## Mean nearest-neighbour distance and band gap computed for crystals that contain oxygen

This file covers 9 crystals that contain oxygen. Their mean nearest-neighbour distance and band gap are results of calculations with PBEsol in GPAW, not measured values.

```
crystal,mean nearest-neighbour distance (Å),band gap (eV)
VTeO (Pmn2_1),2.20,0.00
CdPbO3 (R32),2.19,0.00
Ta6O (C2/m),2.16,0.00
Na3SbO3 (I-43m),2.14,3.06
Zn4SeO3 (P-43m),2.06,0.00
CuPdO2 (R-3m),1.95,0.00
BiAsO4 (I-4),1.80,3.31
V2ZnO6 (C2/m),1.74,2.18
CO2 (Ima2),1.38,7.06
```

Across the table, the band gap mostly falls as the mean nearest-neighbour distance rises, though not in every case. The tendency does not hold for Na3SbO3 and CuPdO2. Although the mean nearest-neighbour distance of Na3SbO3 is larger (2.14 Å compared with 1.95 Å), its band gap, 3.06 eV, is larger than that of CuPdO2, 0.00 eV. The band gaps in this set were obtained with PBEsol, which usually gives values smaller than those measured.